This table collects calculated work function, net spin moment per atom and density of states near the Fermi level for 7 films with (0001) faces, obtained with PBEsol in VASP 6.6.1. The crystal structures had been relaxed with PBE before these calculations.

```
crystal        crystal structure                    film  work function (eV)  net moment per atom (μB)  DOS within 0.2 eV of the Fermi level (states/eV per atom)
Fe3Co2(0001)                   –  8 Å, Co at the surface                 4.4                       2.3                                                      0.871
Fe3CoPt(0001)                  –  8 Å, Pt at the surface                 4.9                       2.1                                                      0.887
Fe3CoNi(0001)                  –  8 Å, Ni at the surface                 4.4                       2.1                                                      0.887
Fe3CoPd(0001)                  –  8 Å, Pd at the surface                 4.5                       2.1                                                      1.005
Fe3Ni2(0001)                R-3m                  12.3 Å                 3.9                       1.9                                                      1.357
Mn3Sn(0001)             P6_3/mmc                   8.6 Å                 4.5                       1.8                                                      1.117
Co3Mo(0001)             P6_3/mmc                   8.2 Å                 5.1                       0.4                                                      1.150
```

- Fe3Co2(0001) has the largest net spin moment per atom in the table, 2.3 μB, and Co3Mo(0001) has the smallest, 0.4 μB.
- As a tendency, the density of states near the Fermi level decreases as the net spin moment per atom increases, so crystals with a larger net spin moment per atom mostly show a lower density of states near the Fermi level.
- Fe3Ni2(0001) and Mn3Sn(0001) break the pattern. The net spin moment per atom is 1.9 μB for Fe3Ni2(0001) and 1.8 μB for Mn3Sn(0001), yet the density of states near the Fermi level of Fe3Ni2(0001), 1.357 states/eV per atom, is higher than the 1.117 states/eV per atom of Mn3Sn(0001).